# Results for films with (010) faces: minimum direct gap, ionisation energy and electron affinity

The table lists the minimum direct gap, ionisation energy and electron affinity of 12 films with (010) faces, all calculated with rev-vdW-DF2 in CP2K. Structures used here come from earlier relaxations with r2SCAN.

\begin{tabular}{lrrrrr}
\hline
crystal & crystal structure & film & minimum direct gap (eV) & ionisation energy (eV) & electron affinity (eV) \\
\hline
Y2Si2O7(010) & P2\_1/c & 5.4 Å & 3.57 & 6.3 & 2.764 \\
MgSiN2(010) & Pna2\_1 & 9.7 Å & 3.10 & 5.7 & 2.862 \\
Al2GaAsP2(010) & Imm2 & 3.9 Å & 2.06 & 5.9 & 3.825 \\
LiInSe2(010) & Pna2\_1 & 8.4 Å & 1.84 & 6.1 & 4.308 \\
GaAlN2(010) & Cm & 4.7 Å & 1.57 & 5.6 & 4.012 \\
AlGa3PN3(010) & Cm & 6.7 Å & 1.55 & 5.5 & 3.975 \\
TaTlS3(010) & Pnma & 3.5 Å & 1.28 & 6.5 & 5.211 \\
Sc3In2N5(010) & Immm & 6.8 Å & 1.24 & 4.3 & 3.019 \\
ScAl5N6(010) & C2/m & 8.8 Å & 0.82 & 4.8 & 4.015 \\
BaTiAg2S4(010) & I222 & 10.5 Å & 0.79 & 5.6 & 4.820 \\
Sr3As4(010) & Fdd2 & 13.3 Å & 0.73 & 3.5 & 2.862 \\
RuPSe(010) & P2\_1/c & 5.9 Å & 0.28 & 5.1 & 4.859 \\
\hline
\end{tabular}

- The table shows a tendency for the ionisation energy to rise along with the minimum direct gap.
- An exception appears between MgSiN2(010) (minimum direct gap 3.10 eV, ionisation energy 5.7 eV) and TaTlS3(010) (minimum direct gap 1.28 eV, ionisation energy 6.5 eV). The minimum direct gap is larger for MgSiN2(010), but its ionisation energy is lower.
- The ionisation energy spans from 3.5 eV for Sr3As4(010) to 6.5 eV for TaTlS3(010).